We calculated the band gaps of 11 crystals that contain lead with LDA. The runs were done in GPAW 26.7.0. The table below collects the results. The geometries come from an earlier relaxation with PBEsol. The calculations do not produce the mean atomic mass. We obtain it from the formula of each crystal.

```
crystal,structure,mean atomic mass (u),band gap (eV)
SnPbTe2,P4/mmm,145,0.00
MnCo2Pb,Heusler,95,0.00
SiPb5C2,P3m1,136,0.00
PtPb2,I4/mcm,203,0.00
Cd2PbS3,Cmmm,88,0.00
Ba2TiPbO6,P4/mmm,63,0.16
CsRbPb2I6,P4/mmm,139,1.12
ZrTi2Pb3O9,Cm,64,2.06
CaWPb2O6,Fm-3m,73,2.29
SrHfTiPbO6,Pmm2,62,2.34
SrZr2PbO6,Fm-3m,57,2.90
```

With mean atomic masses of 63 u and 64 u, Ba2TiPbO6 and ZrTi2Pb3O9 are almost equal in mean atomic mass. Their band gaps, 0.16 eV and 2.06 eV, are well apart. We observe an inverse trend between the mean atomic mass and the band gap. Exceptions may occur.

CsRbPb2I6 and Cd2PbS3 form an exception. CsRbPb2I6 leads in mean atomic mass, with 139 u against 88 u. Its band gap is larger nonetheless, with 1.12 eV against 0.00 eV. The trend likewise fails for CaWPb2O6 and Ba2TiPbO6. With 73 u against 63 u, CaWPb2O6 has the higher mean atomic mass. The band gap of CaWPb2O6 (2.29 eV) is still larger than that of Ba2TiPbO6 (0.16 eV). We separate the 5 crystals that contain oxygen from the rest. Their mean band gap is 1.95 eV, against 0.19 eV for the others. Such calculations leave open whether each of these crystals can be made. Some are so far known only on paper.